VASP 6.6.1 calculations with r2SCAN gave the work function and density of states near the Fermi level of the 15 films with (110) faces set out in the table. These runs used structures relaxed previously with PBEsol.

```json
[
  {"crystal": "NbAs2(110)", "crystal structure": "I4/mmm", "film": "12.0 Å", "work function (eV)": 4.30, "DOS within 0.2 eV of the Fermi level (states/eV per atom)": 0.448},
  {"crystal": "IrRu(110)", "crystal structure": "P4/mmm", "film": "9.5 Å", "work function (eV)": 5.26, "DOS within 0.2 eV of the Fermi level (states/eV per atom)": 1.151},
  {"crystal": "NiMo(110)", "crystal structure": "–", "film": "11 Å, Ni at the surface", "work function (eV)": 4.27, "DOS within 0.2 eV of the Fermi level (states/eV per atom)": 0.933},
  {"crystal": "LiBi(110)", "crystal structure": "P4/mmm", "film": "4.7 Å", "work function (eV)": 3.35, "DOS within 0.2 eV of the Fermi level (states/eV per atom)": 0.386},
  {"crystal": "Zn2GaNi4Pb(110)", "crystal structure": "–", "film": "8 Å, Pb at the surface", "work function (eV)": 4.23, "DOS within 0.2 eV of the Fermi level (states/eV per atom)": 0.562},
  {"crystal": "Fe(110)", "crystal structure": "bcc", "film": "7.9 Å", "work function (eV)": 5.01, "DOS within 0.2 eV of the Fermi level (states/eV per atom)": 0.876},
  {"crystal": "ScS(110)", "crystal structure": "rock salt", "film": "10.9 Å", "work function (eV)": 2.86, "DOS within 0.2 eV of the Fermi level (states/eV per atom)": 0.446},
  {"crystal": "LaSb(110)", "crystal structure": "rock salt", "film": "11.4 Å", "work function (eV)": 3.57, "DOS within 0.2 eV of the Fermi level (states/eV per atom)": 0.305},
  {"crystal": "Hf3C2N(110)", "crystal structure": "I4/mmm", "film": "6.9 Å", "work function (eV)": 3.08, "DOS within 0.2 eV of the Fermi level (states/eV per atom)": 0.186},
  {"crystal": "FeNi(110)", "crystal structure": "P4/mmm", "film": "3.5 Å", "work function (eV)": 4.58, "DOS within 0.2 eV of the Fermi level (states/eV per atom)": 0.878},
  {"crystal": "Hf2VRh(110)", "crystal structure": "P4/mmm", "film": "6.8 Å", "work function (eV)": 4.36, "DOS within 0.2 eV of the Fermi level (states/eV per atom)": 1.426},
  {"crystal": "CoSi2(110)", "crystal structure": "fluorite", "film": "3.8 Å", "work function (eV)": 4.91, "DOS within 0.2 eV of the Fermi level (states/eV per atom)": 0.594},
  {"crystal": "MgAgSb(110)", "crystal structure": "half-Heusler", "film": "11.4 Å", "work function (eV)": 4.17, "DOS within 0.2 eV of the Fermi level (states/eV per atom)": 0.134},
  {"crystal": "TiMoN(110)", "crystal structure": "I4_1md", "film": "4.4 Å", "work function (eV)": 3.60, "DOS within 0.2 eV of the Fermi level (states/eV per atom)": 0.940},
  {"crystal": "Zr2CO(110)", "crystal structure": "P4/mmm", "film": "9.2 Å", "work function (eV)": 2.59, "DOS within 0.2 eV of the Fermi level (states/eV per atom)": 0.391}
]
```

The highest density of states near the Fermi level in the table belongs to Hf2VRh(110) (1.426 states/eV per atom), and the lowest to MgAgSb(110) (0.134 states/eV per atom). Taken across the table, the crystals with the larger work function mostly show the higher density of states near the Fermi level too. MgAgSb(110) goes against this: its work function is larger than that of ScS(110) (4.17 eV against 2.86 eV), yet its density of states near the Fermi level is lower (0.134 states/eV per atom against 0.446 states/eV per atom). NbAs2(110) and TiMoN(110) are a further exception: NbAs2(110) has the larger work function (4.30 eV against 3.60 eV), yet its density of states near the Fermi level is lower, at 0.448 states/eV per atom against 0.940 states/eV per atom. With a work function of 3.57 eV, LaSb(110) is very near TiMoN(110) at 3.60 eV. The density of states near the Fermi level is another matter: 0.305 states/eV per atom against 0.940 states/eV per atom.